Listing of band gap, ionisation energy and surface energy for films with (010) faces that contain sulfur

All values below come from PBEsol calculations in GPAW and give the band gap, ionisation energy and surface energy of 11 films with (010) faces that contain sulfur.

<table>
<tr><th>crystal</th><th>crystal structure</th><th>film</th><th>band gap (eV)</th><th>ionisation energy (eV)</th><th>surface energy (J/m²)</th></tr>
<tr><td>ZnCd3Se2S2(010)</td><td>Cm</td><td>6.2 Å</td><td>2.0</td><td>6.0</td><td>0.4</td></tr>
<tr><td>ZnBeTeS(010)</td><td>Cm</td><td>9.7 Å</td><td>2.0</td><td>5.7</td><td>0.3</td></tr>
<tr><td>Mg2SeS(010)</td><td>Pmmn</td><td>21.3 Å</td><td>1.9</td><td>5.0</td><td>0.4</td></tr>
<tr><td>AlGa2InS6(010)</td><td>Cm</td><td>5.5 Å</td><td>1.6</td><td>6.0</td><td>0.4</td></tr>
<tr><td>Sn2S3(010)</td><td>Pnma</td><td>5.7 Å</td><td>1.6</td><td>5.9</td><td>0.5</td></tr>
<tr><td>YS2(010)</td><td>C2/m</td><td>6.4 Å</td><td>1.6</td><td>4.7</td><td>0.8</td></tr>
<tr><td>BiSbTe2S(010)</td><td>Cm</td><td>4.2 Å</td><td>1.2</td><td>4.9</td><td>0.3</td></tr>
<tr><td>Bi3SbTe3S3(010)</td><td>Cm</td><td>6.3 Å</td><td>0.8</td><td>5.0</td><td>0.3</td></tr>
<tr><td>Ge4Te2SeS(010)</td><td>Cm</td><td>8.0 Å</td><td>0.6</td><td>4.7</td><td>0.3</td></tr>
<tr><td>Pt2TeSe2S(010)</td><td>Cm</td><td>3.8 Å</td><td>0.6</td><td>4.8</td><td>0.6</td></tr>
<tr><td>Ge2SeS(010)</td><td>Cm</td><td>9.6 Å</td><td>0.5</td><td>4.7</td><td>0.4</td></tr>
</table>

As a rule, where the ionisation energy is higher, the band gap is larger too. Not every pair follows the rule. The ionisation energy of Bi3SbTe3S3(010) is higher than that of YS2(010), 5.0 eV against 4.7 eV, yet its band gap, 0.8 eV, is smaller than that of YS2(010), 1.6 eV.